For 15 point defects in crystals that contain hydrogen, the distance to the site's neighbours and change in volume per atom were calculated with PET-OMat-S+D3(BJ) using UPET, and the results are collected below.

```
crystal,crystal structure,defect,mean distance to neighbours (Å),change in volume (%)
LiHO,P4/nmm,"Pb-doped, −1% biaxial strain in the (001) plane, cell of 24 atoms",2.333,4.961
CaH2CClO3,C2/m,"Se-doped, cell of 32 atoms",2.137,0.653
AlHO2,Cmc2_1,"12.5% Si, +0.8% biaxial strain in the (010) plane",1.828,1.162
Zn2PHO5,P-1,"Al-doped, cell of 36 atoms",1.883,-1.620
SiH,P-3m1,"Al-doped, cell of 36 atoms",1.615,0.632
CsRb3H4,Pm-3m,"K-doped, cell of 32 atoms",2.853,-2.559
LiH2N,P4_2/ncm,12.5% Mn,2.258,4.747
CuHClF,R3m,"Co-doped, −1% biaxial strain in the (0001) plane, cell of 32 atoms",2.217,-1.201
SrH2,Pnma,"Ca-doped, cell of 24 atoms",2.482,-2.683
RbNaH2O2,Pm,"Ag-doped, cell of 36 atoms",2.199,-4.157
LiHS,Pmc2_1,"Sb-doped, cell of 24 atoms",1.733,4.589
BaAlSiH,P3m1,"Sn-doped, +0.5% biaxial strain in the (0001) plane, cell of 36 atoms",1.939,0.521
MgZnH4O4,C2/m,"Cu-doped, cell of 40 atoms",2.132,-0.950
LiHF2,R-3m,"Na-doped, cell of 64 atoms",2.218,2.258
Na2HCl,R-3m,"S-doped, −0.8% biaxial strain in the (0001) plane, cell of 28 atoms",2.647,-0.723
```

Sorting the crystals by distance to the site's neighbours does not bring any clear order into the change in volume per atom. Ag-doped RbNaH2O2 and Na-doped LiHF2 have nearly the same distance to the site's neighbours (2.199 Å and 2.218 Å) but clearly different changes in volume per atom (-4.157 % and 2.258 %).